The table below lists the minimum direct gap, electron affinity and ionisation energy of 14 films that contain phosphorus, which I calculated with PBEsol in Quantum ESPRESSO.

```
crystal          crystal structure                    film  minimum direct gap (eV)  electron affinity (eV)  ionisation energy (eV)
KZnP(11-20)                      –   8 Å, K at the surface                     1.43                    2.42                     3.8
Na3PS4(001)                      –  14 Å, S at the surface                     2.37                    3.37                     5.7
In5As4P(11-20)                 R3m                   4.3 Å                     1.61                    3.62                     5.2
Ga3SbAsP(11-20)               P3m1                   4.1 Å                     1.59                    3.76                     5.2
In2PN(11-20)                  P3m1                   3.8 Å                     1.71                    3.81                     5.4
AlGa2As2P(100)               I-4m2                   4.0 Å                     1.62                    3.81                     5.4
GaIn2AsP2(010)                Imm2                  12.3 Å                     0.88                    4.09                     5.0
GaInP2(11-20)                  R3m                   7.9 Å                     0.97                    4.12                     5.1
Ga2In2As3P(010)                 Cm                  10.3 Å                     0.93                    4.20                     5.0
Al2GaP2N(100)                 Imm2                   7.2 Å                     0.66                    4.57                     5.2
CdSiP2(11-20)                    –   8 Å, P at the surface                     0.70                    4.67                     5.2
Ga3In2P5(11-20)                R3m                   5.9 Å                     0.65                    4.90                     5.3
Ga3AsP2(010)                    Cm                   5.8 Å                     0.59                    5.00                     5.3
BP(110)                zinc blende                  12.8 Å                     1.41                    5.20                     5.5
```

On the whole, the electron affinity is smaller where the minimum direct gap is larger. One pair that does not fit is In2PN(11-20) (minimum direct gap 1.71 eV, electron affinity 3.81 eV) and KZnP(11-20) (minimum direct gap 1.43 eV, electron affinity 2.42 eV). The minimum direct gap of In2PN(11-20) is larger, and still its electron affinity is larger. For KZnP(11-20) I get a minimum direct gap of 1.43 eV and for BP(110) one of 1.41 eV, so nearly the same. Their electron affinities, 2.42 eV and 5.20 eV, are clearly apart.